**Crystals of space group Pmm2 that contain tin: mean nearest-neighbour distance and density of states near the Fermi level**

The table lists mean nearest-neighbour distance and density of states near the Fermi level for 8 crystals of space group Pmm2 that contain tin. All values were calculated with r2SCAN in VASP.

| crystal | mean nearest-neighbour distance (Å) | DOS within 0.2 eV of the Fermi level (states/eV per atom) |
|---|---|---|
| Ag5PdSn2 | 2.8773 | 0.28 |
| Cu5PdSn2 | 2.6433 | 0.29 |
| CuAg2Sn | 2.8395 | 0.26 |
| Si3Sn4C | 2.4218 | 0.16 |
| InCu5Sn2 | 2.6098 | 0.28 |
| CuAuPdSn | 2.7536 | 0.35 |
| NiAg5Sn2 | 2.8220 | 0.34 |
| Au5PdSn2 | 2.8754 | 0.27 |

Knowing the mean nearest-neighbour distance of a crystal here says little about its density of states near the Fermi level. Compare CuAg2Sn and NiAg5Sn2. Their mean nearest-neighbour distances are 2.8395 Å and 2.8220 Å, nearly equal. Their densities of states near the Fermi level are 0.26 states/eV per atom and 0.34 states/eV per atom, clearly apart.